# Table of minimum direct gaps for crystals that contain hafnium

The table below lists the minimum direct gaps of 7 crystals that contain hafnium, which I calculated with HSEsol in VASP. All calculations used structures that had previously been relaxed with PBE. The mean atomic mass follows from the formula alone and is not a result of the calculations.

```
crystal    structure  minimum direct gap (eV)  mean atomic mass (u)
HfIn2GeO7         Cm                    3.900                 53.89
HfGe3O8         C2/m                    3.313                 43.70
HfSnO4        P2_1/m                    4.192                 60.20
HfWO5             Cc                    3.475                 63.19
HfZn2SnO6         R3                    4.168                 52.40
Hf3SnO8         Amm2                    4.356                 65.18
HfSi3O8         C2/m                    5.125                 32.56
```

The smallest minimum direct gap in this set is that of HfGe3O8 (3.313 eV), and the largest is that of HfSi3O8 (5.125 eV). The mean atomic masses show no clear dependence on the minimum direct gaps in this table.